Below are PBEsol values of densities for 17 crystals that contain silver, obtained with the unnamed code. The column of mean atomic mass follows directly from each formula.

```
crystal         structure  density (g/cm³)  mean atomic mass (u)
Ti3Co4Ag             C2/m              8.0                 60.90
LiAl2AgSe4            I-4              4.3                 60.58
Ni3Ag3Sb2            P4mm              9.9                 92.90
AlNiAgPt            F-43m             11.5                 97.16
Li2AgSb             F-43m              5.8                 60.88
Ag7AuSn              Imm2             11.4                118.97
GaAg2BSe4             I-4              5.9                 76.52
Zr3Ag          Cu3Au type              7.7                 95.39
AgAuSn3                C2              9.5                132.19
MgAg2SnTe3S            Cc              5.4                 96.70
InAgO               P-42m              6.7                 79.56
NiCu2Ag            P2_1/m              9.7                 73.41
Co2NiCu8Ag4Rh        P4mm             10.0                 76.21
TaAg2W               Imm2             14.2                145.13
Al6NiAg3            P-3m1              5.5                 54.42
Ag3PO4                R3c              6.4                 52.32
AgAu2Pd3             Amm2             14.5                136.84
```

A higher density tends to go with a higher mean atomic mass. Ti3Co4Ag and MgAg2SnTe3S run against this trend. The density of Ti3Co4Ag is higher (8.0 g/cm³ against 5.4 g/cm³), but its mean atomic mass is lower (60.90 u against 96.70 u). MgAg2SnTe3S is less dense than Ti3Co4Ag despite its heavier atoms, because they take up more room (29.891 Å³ against 12.614 Å³ per atom).